**Results for point defects in crystals that contain sodium: defect formation energy, gap between filled and empty levels, maximum shift of a host atom and outward shift of the neighbours**

This table gives calculated values, not measured ones: the defect formation energy, gap between filled and empty levels, maximum shift of a host atom and outward shift of the neighbours of 13 point defects in crystals that contain sodium, obtained with PBEsol in VASP 6.6.1.

\begin{tabular}{lrrrrrr}
\hline
crystal & crystal structure & defect & defect formation energy (eV) & gap between filled and empty levels (eV) & max. shift of a host atom (Å) & mean outward shift of neighbours (Å) \\
\hline
KNaI2 & R-3m & K-on-Na antisite, cell of 28 atoms & -0.35 & 3.733 & 0.16 & 0.15 \\
Na3AgS2 & Ibam & S-on-Ag antisite, cell of 24 atoms & 1.16 & 0.241 & 0.31 & 0.14 \\
Na2Ti3Cl8 & R3m & Na vacancy (site 1 of 2), cell of 25 atoms & 1.18 & 0.000 & 0.05 & 0.02 \\
NaMnSb & P4/nmm & Sb-on-Na antisite, cell of 24 atoms & 1.31 & 0.000 & 0.15 & -0.01 \\
NaCl & rock salt & Na vacancy, cell of 53 atoms & 1.35 & 0.000 & 0.10 & 0.10 \\
NaHS & P2\_1/m & H vacancy, cell of 35 atoms & 1.65 & 0.128 & 0.18 & 0.01 \\
NaSbTe2 & R-3m & Sb vacancy, cell of 27 atoms & 2.48 & 0.000 & 0.09 & 0.05 \\
NaCuSe & P4/nmm & Se vacancy, cell of 23 atoms & 2.65 & 0.830 & 1.16 & -0.35 \\
Na2LiN3O6 & Imm2 & O vacancy (site 1 of 2), cell of 23 atoms & 2.93 & 0.594 & 0.43 & -0.34 \\
Na2PS3 & C2/m & Na vacancy (site 2 of 2), cell of 35 atoms & 3.11 & 0.000 & 0.25 & 0.01 \\
Na3BiO4 & P2/c & Na vacancy (site 3 of 3), cell of 31 atoms & 4.25 & 0.103 & 0.21 & 0.08 \\
Na2MoO4 & spinel & O vacancy, cell of 27 atoms & 5.21 & 1.420 & 0.35 & 0.34 \\
NaLiTaNbO6 & R3 & O vacancy (3-fold site), cell of 39 atoms & 6.25 & 0.175 & 0.20 & 0.08 \\
\hline
\end{tabular}

Ranking the crystals by maximum shift of a host atom and by gap between filled and empty levels gives broadly similar orders, with a larger maximum shift of a host atom usually meaning a larger gap between filled and empty levels. The S-on-Ag antisite in Na3AgS2 departs from this tendency: its maximum shift of a host atom is larger than that of the K-on-Na antisite in KNaI2 (0.31 Å against 0.16 Å), yet its gap between filled and empty levels is smaller (0.241 eV against 3.733 eV). A further exception is the Na vacancy in Na2PS3. Compared with the H vacancy in NaHS, it shows a larger maximum shift of a host atom (0.25 Å versus 0.18 Å) but a gap between filled and empty levels that is smaller (0.000 eV versus 0.128 eV). Defect energies here are for neutral defects, with the pure elements as the reference for added or removed atoms.